Crystals that contain titanium: formation energy, bulk modulus and shear modulus

Calculated with rVV10 in the unnamed plane-wave code, the formation energy, bulk modulus and shear modulus of 16 crystals that contain titanium are collected in the table below.

| crystal | formation energy (eV/atom) | bulk modulus (GPa) | shear modulus (GPa) |
|---|---|---|---|
| TiCoCl6 (R3) | −1.394 | 20.6 | 11.18 |
| Zr3TiTe8 (R-3m) | −0.766 | 28.0 | 11.33 |
| ZrTiSe6 (Pm) | −0.895 | 35.8 | 17.90 |
| TiSn2Se2S4 (C2/m) | −0.662 | 36.5 | 18.70 |
| ZrTiSe5S (Pm) | −0.943 | 37.0 | 20.25 |
| TiSnSe2S2 (P3m1) | −0.791 | 37.1 | 19.67 |
| Ti3TeS5 (Cm) | −1.175 | 40.7 | 19.12 |
| TiPtSe4 (P2/m) | −0.642 | 41.1 | 19.31 |
| ZrHfTi2S8 (P-1) | −1.553 | 41.2 | 26.19 |
| ZrTiSe2S4 (Pm) | −1.110 | 41.6 | 23.35 |
| TiPdS4 (P2/m) | −0.817 | 43.2 | 21.98 |
| Ti2Te2C (I4/mmm) | −0.444 | 46.5 | 26.56 |
| Ti2Se2C (I4/mmm) | −0.658 | 52.3 | 31.95 |
| TiNbSe (P4/nmm) | −0.710 | 66.9 | 39.42 |
| Ba2TiSnO6 (P4/mmm) | −2.859 | 151.3 | 97.08 |
| Sr2TiSnO6 (P4/mmm) | −2.858 | 158.7 | 96.87 |

The bulk modulus and the shear modulus tend to rise together: crystals with a higher bulk modulus mostly show a higher shear modulus. An exception is Ti3TeS5 against ZrTiSe5S: Ti3TeS5 has the higher bulk modulus of the two (40.7 GPa against 37.0 GPa), yet its shear modulus of 19.12 GPa is lower than that of ZrTiSe5S (20.25 GPa). On average, the shear modulus is 58.08 GPa for the 4 crystals that contain tin and 22.38 GPa for the rest. Among these crystals, Ba2TiSnO6 has the highest shear modulus, at 97.08 GPa, while TiCoCl6 has the lowest, at 11.18 GPa.